**Table of crystals that contain silicon with formation energy, effective hole mass, mean nearest-neighbour distance and maximum zone-centre phonon frequency without LO shift**

We tabulate the formation energy, effective hole mass, mean nearest-neighbour distance and maximum zone-centre phonon frequency without LO shift for 15 crystals that contain silicon. Every entry was calculated. The method is PBEsol, and the program is Quantum ESPRESSO.

| crystal | structure | formation energy (eV/atom) | hole mass (mₑ) | mean nearest-neighbour distance (Å) | max. phonon at Γ, no LO shift (cm⁻¹) |
|---|---|---|---|---|---|
| Si2GeSnO8 | Immm | -2.181 | 1.3 | 1.826 | 879 |
| SnSiO4 | Pnc2 | -2.146 | 1.9 | 1.791 | 804 |
| Si2N2O | Cmc2_1 | -1.766 | 2.4 | 1.670 | 1057 |
| Ag2SiO3 | Cmcm | -1.401 | 1.1 | 1.807 | 1073 |
| Mg2SiSnN4 | I-4 | -0.847 | 1.1 | 1.885 | 770 |
| ZnSiN2 | R3m | -0.621 | 0.6 | 1.777 | 1005 |
| ZnSiN2 | P3m1 | -0.607 | 0.6 | 1.779 | 1005 |
| SiS2 | P6_222 | -0.418 | 0.9 | 2.144 | 569 |
| SiC | zinc blende | -0.273 | 0.5 | 1.886 | 789 |
| SiSe2 | P6_222 | -0.160 | 0.8 | 2.303 | 474 |
| ZrSi5C6 | P3m1 | -0.133 | 0.3 | 1.910 | 917 |
| Si4SnC5 | I-4 | -0.036 | 0.5 | 1.912 | 818 |
| SiGe | zinc blende | 0.017 | 0.1 | 2.398 | 407 |
| SiGe | P-3m1 | 0.027 | 0.2 | 2.385 | 480 |
| SiC5 | P3m1 | 0.393 | 0.5 | 1.584 | 1235 |

The maximum zone-centre phonon frequency without LO shift ranges from 407 cm⁻¹ to 1235 cm⁻¹. The low end is SiGe (zinc blende). The high end is SiC5. The mean nearest-neighbour distance mostly falls as the maximum zone-centre phonon frequency without LO shift grows. A few crystals may break this pattern.

An exception: ZrSi5C6 has a maximum zone-centre phonon frequency without LO shift of 917 cm⁻¹, above the 804 cm⁻¹ of SnSiO4. Its mean nearest-neighbour distance, 1.910 Å, is larger than the 1.791 Å of SnSiO4. The 3 crystals that contain germanium have a mean maximum zone-centre phonon frequency without LO shift of 589 cm⁻¹. The remaining crystals average 876 cm⁻¹.